The table below lists density and volume per atom for 9 crystals of space group P-6m2, calculated with PBE in the unnamed code. The mean atomic mass column comes from the formulas, not from the calculations.

| crystal | density (g/cm³) | mean atomic mass (u) | volume per atom (Å³) |
|---|---|---|---|
| Tl2SnH4 | 6.3 | 75.93 | 19.9 |
| SiC5 | 3.3 | 14.69 | 7.3 |
| BeAl3 | 2.5 | 22.49 | 14.8 |
| LiH5 | 0.7 | 2.00 | 5.0 |
| Ta5Ru | 15.6 | 167.64 | 17.8 |
| GaGeO4 | 4.7 | 34.39 | 12.1 |
| ZrWN2 | 11.2 | 75.77 | 11.2 |
| CdHgS2 | 5.8 | 94.28 | 27.1 |
| CoRu3 | 11.4 | 90.54 | 13.2 |

Broadly, a higher mean atomic mass comes with a larger volume per atom in this table, although the pattern is not strict. The tendency does not hold for ZrWN2 and BeAl3. Although ZrWN2 has the higher mean atomic mass, 75.77 u compared with 22.49 u, its volume per atom of 11.2 Å³ is smaller than the 14.8 Å³ of BeAl3. CdHgS2 has the largest volume per atom here, at 27.1 Å³, and LiH5 the smallest, at 5.0 Å³. With PBE, calculated volumes tend to be slightly larger than measured ones. The densities are therefore slightly too low.